**Crystals of space group P4/mmm that contain bromine and their calculated elastic constant C33 and longitudinal speed of sound**

All elastic constant C33 and longitudinal speed of sound values for the 11 crystals of space group P4/mmm that contain bromine below were calculated in VASP 6.6.1 at the PBEsol level.

| crystal | C33 (GPa) | longitudinal speed of sound (km/s) |
|---|---|---|
| Cs2IBr | 27 | 2.34 |
| CsPbBrCl2 | 54 | 2.89 |
| CsGeBrCl2 | 62 | 3.57 |
| K2PtBr4 | 20 | 2.25 |
| CsGeI2Br | 53 | 2.93 |
| K2CuBr4 | 22 | 2.45 |
| K2IBr | 32 | 2.75 |
| Rb2PdBr4 | 19 | 2.24 |
| RbKIBr | 30 | 2.55 |
| NaAgBr2 | 63 | 3.22 |
| NaLiBr2 | 50 | 3.60 |

Among the entries, NaLiBr2 has the highest longitudinal speed of sound at 3.60 km/s, while Rb2PdBr4 has the lowest, at 2.24 km/s. In general, a higher elastic constant C33 goes along with a higher longitudinal speed of sound in this set. The tendency does not hold for every pair. CsPbBrCl2 has the higher elastic constant C33 (54 GPa against 50 GPa for NaLiBr2), yet its longitudinal speed of sound of 2.89 km/s is lower than that of NaLiBr2, at 3.60 km/s.